## Crystals of three elements: minimum direct gap and density

Calculations with r2SCAN, carried out in the unnamed plane-wave code, yielded the minimum direct gap and density of the 8 crystals of three elements shown in the table.

```
crystal           minimum direct gap (eV)  density (g/cm³)
LaNbO4 (I4_1/a)                      4.76              5.8
La5YO9 (Cm)                          4.35              6.4
TaBiO4 (Pbcn)                        3.49              8.8
Si3GeO8 (P4/mmm)                     1.90              4.9
HfSiC2 (R3m)                         1.58              7.3
AgPO3 (Fd-3m)                        1.44              6.4
InAlSb2 (Pmn2_1)                     0.81              5.0
Zn2CdO3 (P3m1)                       0.39              6.1
```

Within this set, the minimum direct gap gives no clear indication of the density. Values of density extend from 4.9 g/cm³, calculated for Si3GeO8, up to 8.8 g/cm³, calculated for TaBiO4.